Computed substitution energy and density of states near the Fermi level of selected point defects in crystals that contain titanium

Here we collect calculated substitution energy and density of states near the Fermi level for 18 point defects in crystals that contain titanium. The calculations used PBE and were run in GPAW 26.7.0.

| crystal | crystal structure | defect | substitution energy (eV) | DOS within 0.4 eV of the Fermi level (states/eV per atom) |
|---|---|---|---|---|
| ScTi3N4 | Pm-3m | In-doped, cell of 32 atoms | 5.378 | 0.37 |
| HfTiCN | P4/mmm | W-doped, cell of 32 atoms | 2.352 | 0.31 |
| Hf2TiMoSi4 | Pm | Sn-doped, cell of 32 atoms | 2.113 | 0.56 |
| Ti3Ir | Pm-3n | Fe-doped, cell of 32 atoms | 2.092 | 1.37 |
| TiTaNbSi6 | P2 | In-doped, cell of 36 atoms | 1.782 | 0.29 |
| HfTi4N5 | C2/m | C-doped, cell of 30 atoms | 1.427 | 0.40 |
| Ti3WC4 | R-3m | Mo-doped, cell of 32 atoms | 1.414 | 0.33 |
| Ti2C | R-3m | B-doped, cell of 36 atoms | 1.148 | 0.64 |
| Ti4AlGeC2 | P-6m2 | Cd-doped, −1.2% biaxial strain in the (0001) plane, cell of 32 atoms | 0.854 | 0.43 |
| Ti2RuRe | Heusler | Cr-doped, cell of 32 atoms | 0.537 | 0.61 |
| TiTaRe2 | Heusler | W-doped, cell of 32 atoms | 0.509 | 0.47 |
| TiSi2 | Fddd | Ta-doped, cell of 36 atoms | 0.155 | 0.34 |
| TiAs | P6_3/mmc | Hf-doped, cell of 32 atoms | -0.061 | 0.54 |
| TiNbGe4 | Amm2 | Hf-doped, cell of 30 atoms | -0.083 | 0.50 |
| TiNbSi2 | Immm | Zr-doped, cell of 32 atoms | -0.122 | 0.54 |
| ZrTi2H3 | Ama2 | Sn-doped, cell of 24 atoms | -0.340 | 0.58 |
| TiIrO4 | Pmmm | F-doped, cell of 24 atoms | -0.386 | 0.28 |
| Ti3CN2 | P-3m1 | F-doped, cell of 24 atoms | -0.564 | 0.38 |

Knowing the density of states near the Fermi level of a crystal in this table tells you little about its substitution energy. In-doped ScTi3N4 has the highest substitution energy in the table (5.378 eV), and F-doped Ti3CN2 the lowest (-0.564 eV). The mean substitution energy is 2.148 eV for the 4 crystals that contain nitrogen and 0.687 eV for all others.

For the defects, two points apply: they are neutral, and their energies are for atoms exchanged with the pure elements.